Minimum direct gaps in crystals that contain arsenic

We calculated the minimum direct gaps of 16 crystals that contain arsenic. The method was r2SCANh. The program was VASP. The results are collected in the table below. All structures had been relaxed in advance. That relaxation used r2SCAN, a different method. Note the mean atomic mass in the table. It depends only on the formula and is not a calculation result.

```
crystal          structure  mean atomic mass (u)  minimum direct gap (eV)
K3AsS4               I-42m                  40.1                    3.359
NaSrAs        half-Heusler                  61.8                    2.394
CaSiAsP         I2_12_12_1                  43.5                    2.265
GaAlAs2              I-42d                  61.6                    2.232
Mg3As2               P-3m1                  44.6                    2.113
B2SbAs                 R3m                  54.6                    2.095
CdSiAsP         I2_12_12_1                  61.6                    1.960
Ag3AsS4              I-42m                  65.8                    1.409
In4AsP3              P-43m                  78.4                    1.250
In3AsP2              I-4m2                  80.2                    1.101
AlGa4InAs6            P3m1                  72.5                    1.053
Ga3In2As4P             R3m                  76.9                    0.901
AlGaIn2As4             R3m                  78.3                    0.875
Ga2In3As5               C2                  85.9                    0.824
Al2In3Sb3As2           R3m                  91.4                    0.300
In3Sb2As             I-4m2                 110.5                    0.241
```

Let us start with the minimum direct gap. K3AsS4 has the largest minimum direct gap in the table, at 3.359 eV. In3Sb2As has the smallest, at 0.241 eV. There is a tendency in the table. Crystals with a larger minimum direct gap generally show a lower mean atomic mass. It holds for most crystals, but not necessarily for all.

Be careful with this trend. For NaSrAs, the minimum direct gap is 2.394 eV and the mean atomic mass is 61.8 u. For Mg3As2, the minimum direct gap is 2.113 eV and the mean atomic mass is 44.6 u. Here the larger minimum direct gap comes with a mean atomic mass that is higher. Take the 8 crystals that contain indium. Their minimum direct gap averages 0.818 eV. The other crystals average 2.228 eV.